Density and volume per atom for a set of crystals that contain indium

Calculations with PBE0 in VASP 6.6.1 were performed for 6 crystals that contain indium, and the resulting density and volume per atom are collected in the table below.

```
crystal    structure  density (g/cm³)  volume per atom (Å³)
InAs     zinc blende            5.553                  28.4
InSb3     Cu3Au type            7.423                  26.9
InSb3          Fm-3m            7.922                  25.2
AlIn          P6/mmm            5.230                  22.5
InPd       rock salt            9.263                  19.8
InPd       CsCl type           10.489                  17.5
```

The largest volume per atom in the table is found for InAs (28.4 Å³), the smallest for InPd (CsCl type) (17.5 Å³). A higher density tends to go with a smaller volume per atom in this table. InSb3 (Cu3Au type) and AlIn run against this tendency. Although InSb3 (Cu3Au type) has the higher density (7.423 g/cm³, compared with 5.230 g/cm³ for AlIn), its volume per atom of 26.9 Å³ is larger than the 22.5 Å³ of AlIn. A larger volume per atom would by itself give InSb3 (Cu3Au type) the lower density. The mean atomic mass of InSb3 (Cu3Au type), 120.03 u, is however sufficiently above that of AlIn, 70.90 u, that InSb3 (Cu3Au type) is the denser crystal, as follows from density being mean atomic mass divided by volume per atom.